# Data set of crystals that contain tellurium with band gaps

Listed below are the band gaps of 8 crystals that contain tellurium, as calculated with PBE+D3 in GPAW. Before these calculations, the crystal structures had been relaxed with PBE+D3(BJ). No calculation is needed for the mean atomic mass, which follows from the formula alone.

```
crystal     structure  band gap (eV)  mean atomic mass (u)
Bi2Sb2Te5S         Pm          0.291                133.15
Sb4Te3Se3         P-1          0.000                110.68
Bi2Te2S           R3m          0.582                141.04
Zn2Ga2Te5       P-3m1          0.000                100.91
Sb4Te4SeS          Pm          0.331                110.85
Ga2Te3           R-3m          0.000                104.45
As2Te3           C2/m          0.152                106.53
BiSbTe2S           Cm          0.200                123.60
```

For Sb4Te3Se3 the mean atomic mass is 110.68 u, for Sb4Te4SeS it is 110.85 u, almost the same. The band gap differs clearly, with 0.000 eV for Sb4Te3Se3 and 0.331 eV for Sb4Te4SeS. Sorting by mean atomic mass brings out a trend: the band gap is mostly larger where the mean atomic mass is higher, even if not in every case. Not every pair follows this. Bi2Sb2Te5S has a higher mean atomic mass than Sb4Te4SeS, 133.15 u against 110.85 u, yet its band gap is smaller: 0.291 eV against 0.331 eV.